Calculated volume per atom, formation energy and density of crystals that contain indium

Listed here are 11 crystals that contain indium together with their volume per atom, formation energy and density, which were computed with PET-OMAD-S+D3(BJ) using UPET. The column of mean atomic masses is taken from the formulas and does not come from the calculations.

\begin{tabular}{lrrrrr}
\hline
crystal & structure & volume per atom (Å³) & formation energy (eV/atom) & density (g/cm³) & mean atomic mass (u) \\
\hline
Ga3InN4 & Cm & 12.16 & -0.48 & 6.488 & 48 \\
Sc2AlInN4 & Cm & 10.56 & -1.38 & 5.656 & 36 \\
GaInSb2 & F-43m & 30.40 & -0.01 & 5.845 & 107 \\
Y2ScInN4 & P2/m & 12.74 & -1.52 & 6.411 & 49 \\
Y3Sc2Al6InN12 & P31m & 12.99 & -1.33 & 4.268 & 33 \\
Al2GaIn2N5 & R3m & 12.37 & -0.69 & 5.683 & 42 \\
InSb3S6 & R3m & 21.92 & -0.46 & 5.094 & 67 \\
AlInSbP & Pm & 26.12 & -0.11 & 4.682 & 74 \\
Al2In2Sb3As & Cmm2 & 29.05 & -0.05 & 5.172 & 90 \\
Al4In3As4P3 & R3m & 23.28 & -0.26 & 4.305 & 60 \\
InAs & wurtzite & 27.37 & -0.12 & 5.756 & 95 \\
\hline
\end{tabular}

In general, a higher formation energy goes along with a larger volume per atom in this set. This is not without exceptions. Ga3InN4, whose formation energy of −0.48 eV/atom is higher than that of Y2ScInN4 (−1.52 eV/atom), has a volume per atom of 12.16 Å³, which is smaller than the 12.74 Å³ of Y2ScInN4. Among the entries, GaInSb2 has the highest formation energy at −0.01 eV/atom, while Y2ScInN4 has the lowest, at −1.52 eV/atom.